### Crystals that contain platinum: elastic constant C13, Poisson's ratio and longitudinal speed of sound

Below are elastic constant C13, Poisson's ratio and longitudinal speed of sound for 11 crystals that contain platinum. All values come from PET-OMat-S calculations run in UPET.

\begin{tabular}{lrrrr}
\hline
crystal & structure & C13 (GPa) & Poisson's ratio & longitudinal speed of sound (km/s) \\
\hline
NiPtIr2 & P3m1 & 179 & 0.3468 & 4.6 \\
Ni2CuPt & P-6m2 & 126 & 0.3330 & 4.8 \\
FeNi2Pt & P-3m1 & 138 & 0.3397 & 4.9 \\
FeNi4Pd2Pt & P4mm & 139 & 0.3047 & 4.9 \\
GdPt5 & P6/mmm & 120 & 0.3127 & 4.1 \\
PdPt3Bi8 & R-3 & 60 & 0.3858 & 2.7 \\
Fe3Ni2Pt & P4/mmm & 133 & 0.2753 & 5.2 \\
FeCoNiPt & P4/mmm & 160 & 0.2909 & 5.0 \\
TaAl2Pt & I4/mmm & 156 & 0.4378 & 4.1 \\
VPtSi & P-62m & 132 & 0.2961 & 5.2 \\
La2ZnPt & P4/mmm & 46 & 0.3859 & 3.0 \\
\hline
\end{tabular}

Most crystals with a higher longitudinal speed of sound have a lower Poisson's ratio, with some exceptions. The trend does not always hold. FeNi2Pt has a higher longitudinal speed of sound than GdPt5 (4.9 km/s against 4.1 km/s), yet its Poisson's ratio is higher: 0.3397 compared with 0.3127. The 4 crystals that contain iron have a mean Poisson's ratio of 0.3026, the others one of 0.3569. The Poisson's ratio ranges from 0.2753 for Fe3Ni2Pt to 0.4378 for TaAl2Pt.